# Table: density, density of states near the Fermi level and volume per atom of crystals that contain molybdenum

Here are density, density of states near the Fermi level and volume per atom for 6 crystals that contain molybdenum. None of these are measured. They were calculated with r2SCAN in GPAW.

```
crystal             density (g/cm³)  DOS within 0.2 eV of the Fermi level (states/eV per atom)  volume per atom (Å³)
AlMoN2 (P-3m1)                  6.8                                                        0.3                 9.203
TaNbMo2P4 (Pmm2)                8.1                                                        0.4                15.177
Zr2Ru3MoSi3 (Amm2)              8.1                                                        0.5                15.228
AgMo (Cmmm)                    10.4                                                        0.7                16.211
TaCo3Ru3Mo (P4mm)              12.1                                                        0.8                12.984
Ru5Mo (Cm)                     12.0                                                        0.8                13.885
```

Knowing the density of states near the Fermi level of a crystal here does not help to guess its volume per atom. AgMo has the largest volume per atom, at 16.211 Å³. AlMoN2 has the smallest, at 9.203 Å³.